Computed mean nearest-neighbour distance and formation energy for a set of crystals of space group P2_1/m

The table below lists the mean nearest-neighbour distance and formation energy of 13 crystals of space group P2_1/m, as calculated with LDA in CP2K. The mean atomic mass in the table is not a calculated result but follows from the chemical formula.

\begin{tabular}{lrrr}
\hline
crystal & mean nearest-neighbour distance (Å) & formation energy (eV/atom) & mean atomic mass (u) \\
\hline
Cd3SO6 & 1.8546 & -1.3417 & 46.5 \\
Ti3P2N2 & 2.0149 & -1.1807 & 33.4 \\
CdSnO2 & 2.0965 & -1.1959 & 65.8 \\
In4O3 & 2.2353 & -1.1240 & 72.5 \\
ZnSeCl & 2.3356 & -0.7845 & 59.9 \\
Si3Sn & 2.3969 & 0.1477 & 50.7 \\
SbP2 & 2.3990 & 0.1773 & 61.2 \\
MoSe2 & 2.5202 & -0.5670 & 84.6 \\
Ga6Se7 & 2.5240 & -0.4336 & 74.7 \\
ZrTiSe4 & 2.5862 & -1.1893 & 75.8 \\
MoSnSe4 & 2.5899 & -0.3291 & 88.4 \\
In6Se7 & 2.7062 & -0.4918 & 95.5 \\
BiSbTe2Se & 2.9771 & -0.2189 & 133.0 \\
\hline
\end{tabular}

When the crystals are compared in pairs, the one with the higher mean atomic mass usually also has the larger mean nearest-neighbour distance. This does not hold for CdSnO2 compared with Si3Sn. With a higher mean atomic mass, 65.8 u versus 50.7 u, CdSnO2 nonetheless has a smaller mean nearest-neighbour distance, 2.0965 Å versus 2.3969 Å. The mean nearest-neighbour distances range from 1.8546 Å for Cd3SO6 to 2.9771 Å for BiSbTe2Se.